Table of distance to the site's neighbours, maximum atomic spin moment and change in volume per atom for point defects in crystals that contain gold

The values in this table are distance to the site's neighbours, maximum atomic spin moment and change in volume per atom for 6 point defects in crystals that contain gold, calculated in VASP 6.6.1 at the PBE level.

| crystal | crystal structure | defect | mean distance to neighbours (Å) | max. spin moment of an atom (μB) | change in volume (%) |
|---|---|---|---|---|---|
| CeAuSn | P6_3mc | 25% La | 3.497 | 0.927 | 1.2 |
| Au2O3 | Fdd2 | 5.56% N | 1.962 | 0.581 | 0.5 |
| CuAu2 | P-3m1 | Fe-doped, cell of 27 atoms | 2.792 | 3.062 | 0.2 |
| AuPd | R-3m | Fe-doped, cell of 32 atoms | 2.827 | 3.323 | -0.4 |
| FeAuPd6 | P4/mmm | Zn-doped, cell of 32 atoms | 2.788 | 3.284 | -0.8 |
| TbCu4Au | F-43m | Hf-doped, cell of 24 atoms | 2.930 | 5.775 | -2.0 |

Crystals with a larger maximum atomic spin moment tend to have a smaller change in volume per atom, though this is a tendency rather than a strict rule. The trend does not hold everywhere. CeAuSn with 25% La has a larger maximum atomic spin moment than Au2O3 with 5.56% N (0.927 μB vs. 0.581 μB), and still its change in volume per atom (1.2 %) is larger than that of Au2O3 with 5.56% N (0.5 %). CeAuSn with 25% La has the largest change in volume per atom, at 1.2 %, while Hf-doped TbCu4Au has the smallest, at -2.0 %.